## Calculated elastic constant C33, density and shear modulus of crystals that contain beryllium

The table lists the elastic constant C33, density and shear modulus of 9 crystals that contain beryllium, calculated with PET-OMAD-S in UPET 0.3.1.

| crystal | structure | C33 (GPa) | density (g/cm³) | shear modulus (GPa) |
|---|---|---|---|---|
| BeF2 | P3_121 | 52.46 | 2.29 | 22 |
| Mg2BeCd2Te5 | R3m | 74.32 | 4.87 | 14 |
| BeH2 | P3_121 | 84.32 | 0.83 | 24 |
| Be2Cd2HgTe5 | R3m | 95.29 | 6.13 | 17 |
| BeCd2Te2Se | P3m1 | 100.01 | 5.58 | 13 |
| Be2CdS3 | I-4m2 | 134.55 | 3.65 | 38 |
| Be5SeS4 | I-4m2 | 145.01 | 2.85 | 60 |
| BeHgS2 | P4/mmm | 148.91 | 6.73 | 38 |
| Zn2BeS3 | P3m1 | 162.60 | 3.73 | 39 |

The shear modulus is highest for Be5SeS4 and lowest for BeCd2Te2Se. In most cases, the crystals with the higher elastic constant C33 also have the higher shear modulus. A departure from this pattern appears for BeCd2Te2Se and BeF2. The elastic constant C33 is higher for BeCd2Te2Se (100.01 GPa) than for BeF2 (52.46 GPa), yet the shear modulus is lower for BeCd2Te2Se (13 GPa) than for BeF2 (22 GPa). The 4 crystals that contain sulfur have a mean shear modulus of 44 GPa, compared with 18 GPa for the others.